### Calculated Poisson's ratio and density of crystals of three elements

Calculated with r2SCAN in the unnamed code, the Poisson's ratio and density of 10 crystals of three elements are collected in the table below.

| crystal | structure | Poisson's ratio | density (g/cm³) |
|---|---|---|---|
| SrNiF6 | R-3m | 0.3071 | 4.476 |
| Mg2ZnAg | Heusler | 0.3019 | 5.205 |
| In2SbP | P-4m2 | 0.2855 | 5.249 |
| GaIn2Sb3 | P3m1 | 0.2693 | 5.555 |
| ZrTiC2 | P-3m1 | 0.2114 | 5.826 |
| VMoC | I-4m2 | 0.2718 | 7.442 |
| Mo2BAs | P-6m2 | 0.2581 | 8.523 |
| In2CuAu | P-3m1 | 0.4019 | 9.966 |
| Ta2VN3 | P-62m | 0.2544 | 11.653 |
| ScAu7Pt | Imm2 | 0.4446 | 17.142 |

In this set, knowing the density of a crystal says little about its Poisson's ratio.